This table holds 13 crystals that contain zinc. For each one it gives the effective electron mass, band gap and volume per atom, as calculated with LDA in SIESTA.

```
crystal      structure  electron mass (mₑ)  band gap (eV)  volume per atom (Å³)
Zn5HgTe6            Pm                0.06           0.78                 28.99
ZnCd3Se4            Cm                0.06           0.65                 26.06
ZnCd3Te2S2        Cmm2                0.08           0.57                 26.38
Zn2SeS              Cm                0.13           1.79                 20.56
MgZnHgS3          P3m1                0.14           1.00                 21.95
Mg2Zn3Cd3O8       P3m1                0.14           0.32                 13.00
CdZnS2          P6_3mc                0.14           1.44                 21.44
CdZnS2              Cm                0.15           1.57                 21.36
ZnHgPI            Pmm2                0.15           1.30                 26.97
ZnAlGaSe4          I-4                0.15           1.88                 23.12
MgZn3HgS5          R3m                0.15           1.07                 20.85
MgZn3O4             Cc                0.22           1.53                 11.42
MgZr4ZnO10        Amm2                1.51           4.18                 13.16
```

The band gap ranges from 0.32 eV for Mg2Zn3Cd3O8 to 4.18 eV for MgZr4ZnO10. The effective electron mass and the band gap tend to rise together. A larger effective electron mass usually comes with a larger band gap. Among the departures from this tendency is MgZn3HgS5. Its effective electron mass of 0.15 mₑ exceeds the 0.13 mₑ of Zn2SeS, whereas its band gap (1.07 eV) is smaller than the 1.79 eV found for Zn2SeS.